# Elastic constant C12 and elastic constant C11 for crystals of space group P6_3/mmc

Calculated elastic constant C12 and elastic constant C11 of 14 crystals of space group P6_3/mmc are given below. Method: LDA. Program: CP2K 2026.2.

```json
[
  {"crystal": "InTe", "C12 (GPa)": 18, "C11 (GPa)": 57.53},
  {"crystal": "InSe", "C12 (GPa)": 24, "C11 (GPa)": 70.82},
  {"crystal": "GaTe", "C12 (GPa)": 22, "C11 (GPa)": 80.63},
  {"crystal": "TlBiS2", "C12 (GPa)": 39, "C11 (GPa)": 81.22},
  {"crystal": "InS", "C12 (GPa)": 29, "C11 (GPa)": 83.34},
  {"crystal": "KHgSb", "C12 (GPa)": 38, "C11 (GPa)": 89.49},
  {"crystal": "GaSe", "C12 (GPa)": 27, "C11 (GPa)": 102.62},
  {"crystal": "GaCuS2", "C12 (GPa)": 44, "C11 (GPa)": 106.99},
  {"crystal": "GaS", "C12 (GPa)": 33, "C11 (GPa)": 125.68},
  {"crystal": "AlInS3", "C12 (GPa)": 87, "C11 (GPa)": 126.53},
  {"crystal": "YAgO2", "C12 (GPa)": 71, "C11 (GPa)": 190.27},
  {"crystal": "YCuO2", "C12 (GPa)": 76, "C11 (GPa)": 204.13},
  {"crystal": "Ni2Sn", "C12 (GPa)": 218, "C11 (GPa)": 275.16},
  {"crystal": "C", "C12 (GPa)": 106, "C11 (GPa)": 1260.98}
]
```

Ni2Sn has the highest elastic constant C12 in the table (218 GPa), InTe the lowest (18 GPa). Crystals with a higher elastic constant C11 mostly have a higher elastic constant C12 as well. GaSe and TlBiS2 depart from this. The elastic constant C11 of GaSe is higher (102.62 GPa against 81.22 GPa), but its elastic constant C12 is lower (27 GPa against 39 GPa). Elastic constant C12 decreases at every step down the group in the series InS 29 GPa, InSe 24 GPa, InTe 18 GPa.